Entries: 19 titanium-doped crystals. For each, distance to the site's neighbours and change in volume per atom as calculated with r2SCAN (VASP).

| crystal | crystal structure | defect | mean distance to neighbours (Å) | change in volume (%) |
|---|---|---|---|---|
| TaAs | I4_1md | Ti-doped, cell of 36 atoms | 2.5977 | −0.18 |
| ScPdSb | half-Heusler | Ti-doped, cell of 24 atoms | 2.6853 | −0.90 |
| LiMgPtSn | F-43m | Ti-doped, cell of 32 atoms | 2.7385 | −0.45 |
| Sb2O5 | C2/c | Ti-doped, cell of 28 atoms | 1.9974 | −0.23 |
| Al2O3 | R-3c | Ti-doped, cell of 40 atoms | 2.0208 | 1.80 |
| Hf4CN3 | Cmmm | Ti-doped, cell of 32 atoms | 2.2514 | −0.89 |
| BiVO4 | I4_1/amd | Ti-doped, cell of 36 atoms | 1.8200 | −0.45 |
| Sc5GaN6 | P-3m1 | Ti-doped, cell of 48 atoms | 2.1666 | −0.99 |
| ZrHfCN | R3m | Ti-doped, cell of 28 atoms | 2.2734 | −1.36 |
| TaNbVC3 | P3m1 | Ti-doped, cell of 24 atoms | 2.1916 | −0.75 |
| Zr3HfO8 | Pmm2 | Ti-doped, cell of 24 atoms | 1.8847 | −0.70 |
| ZrHfO4 | Pmn2_1 | Ti-doped, cell of 24 atoms | 1.9943 | −2.50 |
| ZrReSi | P-62m | Ti-doped, cell of 27 atoms | 2.8237 | −1.14 |
| YSc4N5 | C2/m | Ti-doped, cell of 30 atoms | 2.1889 | −1.49 |
| NaCuAs | P6_3/mmc | Ti-doped, cell of 24 atoms | 2.9355 | −6.90 |
| KNbH3 | R-3m | Ti-doped, −1% biaxial strain in the (111) plane, cell of 35 atoms | 1.9661 | −0.13 |
| AlNi | CsCl type | Ti-doped, cell of 32 atoms | 2.6071 | 2.70 |
| GaIn5N6 | P3m1 | Ti-doped, cell of 36 atoms | 1.9488 | −0.85 |
| MgScSe2I | I-4m2 | Ti-doped, cell of 25 atoms | 2.4869 | −0.90 |

In this set, distance to the site's neighbours does not follow change in volume per atom in any clear way. The largest distance to the site's neighbours belongs to Ti-doped NaCuAs (2.9355 Å) and the smallest to Ti-doped BiVO4 (1.8200 Å). 5 crystals contain oxygen. Their mean distance to the site's neighbours is 1.9434 Å, against 2.4187 Å for the rest.